For 12 crystals with the zinc-blende structure, the table gives the Poisson's ratio and isotopically pure lattice thermal conductivity at 300 K. These are calculated values, obtained with PET-OMAD-S in UPET.

```
crystal  Poisson's ratio  lattice thermal conductivity at 300 K, single isotopes (W/(m K))
AlAs                0.27                                                              63.8
SiGe                0.25                                                             155.0
HfC                 0.38                                                              33.4
BeS                 0.22                                                             226.1
SnC                 0.24                                                             240.8
CdTe                0.35                                                               7.1
BeO                 0.22                                                             398.7
InSb                0.29                                                              14.0
CdSe                0.37                                                               9.4
InAs                0.29                                                              21.5
GaSb                0.27                                                              28.8
TiC                 0.36                                                              83.6
```

As a rule of thumb, a higher Poisson's ratio goes with a lower isotopically pure lattice thermal conductivity at 300 K in this table, with some exceptions. One exception: HfC has a higher Poisson's ratio than CdTe (0.38 against 0.35), while its isotopically pure lattice thermal conductivity at 300 K is higher (33.4 W/(m K) against 7.1 W/(m K)).